## Minimum direct gap and ionisation energy of films with (11-20) faces that contain sulfur

All values in the table are calculated results: the minimum direct gap and ionisation energy of 8 films with (11-20) faces that contain sulfur, obtained with PBEsol in VASP.

```
crystal,crystal structure,film,minimum direct gap (eV),ionisation energy (eV)
GeSn2Te2S(11-20),P3m1,8.4 Å,0.76,4.639
B2CS(11-20),R3m,7.2 Å,0.86,4.769
Ge4SnTe2S3(11-20),R3m,4.0 Å,1.05,4.920
Pb5TeSe2S2(11-20),R-3m,8.6 Å,1.12,4.715
Cd3TeSeS(11-20),P3m1,8.7 Å,1.39,5.575
Mg2SeS(11-20),R-3m,7.5 Å,1.50,5.164
KInS2(11-20),R-3m,7.8 Å,2.52,5.276
MgCdTeS(11-20),R3m,4.3 Å,2.55,6.028
```

Of all the crystals in the table, MgCdTeS(11-20) has the largest minimum direct gap (2.55 eV) and GeSn2Te2S(11-20) the smallest (0.76 eV). In general, the minimum direct gap and the ionisation energy go up together, although not in every case. Pb5TeSe2S2(11-20) and B2CS(11-20) depart from this pattern. The minimum direct gap is larger for Pb5TeSe2S2(11-20) (1.12 eV) than for B2CS(11-20) (0.86 eV), yet the ionisation energy of Pb5TeSe2S2(11-20), at 4.715 eV, is lower than the 4.769 eV found for B2CS(11-20).